We calculate the densities of states near the Fermi level of 13 crystals that contain hafnium with r2SCAN, using VASP, and collect the values in the table below. The mean atomic mass column derives from the formula of each crystal, not from the calculations.

| crystal | structure | DOS within 0.2 eV of the Fermi level (states/eV per atom) | mean atomic mass (u) |
|---|---|---|---|
| HfP2 | P6/mmm | 0.566 | 80.15 |
| HfTi2CN2 | I4/mmm | 0.362 | 52.37 |
| HfNbCN | P4/mmm | 0.340 | 74.35 |
| HfNb2NiSi4 | Pm | 0.343 | 66.92 |
| HfTi4C2N3 | R3m | 0.276 | 43.60 |
| HfNi4Sn | F-43m | 0.809 | 88.66 |
| HfGe | rock salt | 0.220 | 125.56 |
| HfNb2Si6 | C222 | 0.215 | 59.20 |
| Hf3TiCN3 | P4mm | 0.309 | 79.67 |
| Hf2Ti2CN3 | R-3m | 0.305 | 63.34 |
| ZrHfCN | Cm | 0.224 | 73.93 |
| Hf5N4 | R-3m | 0.455 | 105.39 |
| Hf4BiAsP2 | P-6m2 | 0.216 | 132.48 |

In this table, the mean atomic mass and the density of states near the Fermi level show no clear relation.